The values below are calculated, not measured. They give the maximum atomic spin moment, lattice parameter a and density of 7 crystals of space group Fm-3m, from optB86b-vdW runs in VASP 6.6.1.

| crystal | max. spin moment of an atom (μB) | a (Å) | density (g/cm³) |
|---|---|---|---|
| Ba2RuBO6 | 1.29 | 7.6837 | 7.07 |
| TiSnH6 | 1.26 | 7.5630 | 2.65 |
| Ba2TiRuO6 | 1.35 | 8.0188 | 6.69 |
| TiCu7 | 0.50 | 7.3435 | 8.26 |
| Ba2AlRuO6 | 1.71 | 7.8961 | 6.73 |
| Ba2RuSnO6 | 1.42 | 8.1938 | 7.13 |
| Ba2TlRuO6 | 1.91 | 8.3512 | 7.71 |

As a rule, the maximum atomic spin moment is larger where the lattice parameter a is larger. The rule does not always hold. Compare Ba2TiRuO6 and Ba2AlRuO6: lattice parameter an 8.0188 Å and 7.8961 Å, maximum atomic spin moment 1.35 μB and 1.71 μB. Here the crystal with the larger lattice parameter a has the smaller maximum atomic spin moment, against the trend. The maximum atomic spin moment is largest for Ba2TlRuO6 (1.91 μB) and smallest for TiCu7 (0.50 μB).